## Calculated lattice parameter a, basal-plane product of resistivity and mean free path and electron–phonon coupling constant of crystals of space group I-4m2

For 10 crystals of space group I-4m2, the table gives the lattice parameter a, basal-plane product of resistivity and mean free path and electron–phonon coupling constant, all calculated in the unnamed plane-wave code at the r2SCAN level.

```
crystal    a (Å)  basal-plane product of resistivity and mean free path (×10⁻¹⁶ Ω m²)  electron–phonon coupling λ
InAu2Pd     4.15                                                                 9.65                       0.439
InAgAu2     4.11                                                                10.13                       0.468
InNiAu2     4.02                                                                11.57                       0.357
SrCuPdGe2   4.34                                                                12.71                       0.644
SrCuAuGe2   4.38                                                                16.61                       0.489
SrCuAgGe2   4.37                                                                16.81                       0.346
BaMgGa3     4.54                                                                17.56                       0.533
SrZnCuGe2   4.26                                                                17.86                       0.305
BaMgAl3     4.63                                                                19.58                       0.309
BaMgIn3     4.84                                                                19.99                       0.397
```

At 19.99 ×10⁻¹⁶ Ω m², the basal-plane product of resistivity and mean free path of BaMgIn3 is the largest basal-plane product of resistivity and mean free path here. The smallest basal-plane product of resistivity and mean free path is that of InAu2Pd, at 9.65 ×10⁻¹⁶ Ω m². In most cases, the crystals with a larger basal-plane product of resistivity and mean free path also show a larger lattice parameter a. Compare SrZnCuGe2 with SrCuAuGe2. Although the basal-plane product of resistivity and mean free path of SrZnCuGe2 is larger (17.86 ×10⁻¹⁶ Ω m² against 16.61 ×10⁻¹⁶ Ω m²), its lattice parameter a is smaller, at 4.26 Å against 4.38 Å. Going down a group, as in BaMgAl3 19.58 ×10⁻¹⁶ Ω m², BaMgGa3 17.56 ×10⁻¹⁶ Ω m², BaMgIn3 19.99 ×10⁻¹⁶ Ω m², the basal-plane product of resistivity and mean free path doesn't change in one direction throughout.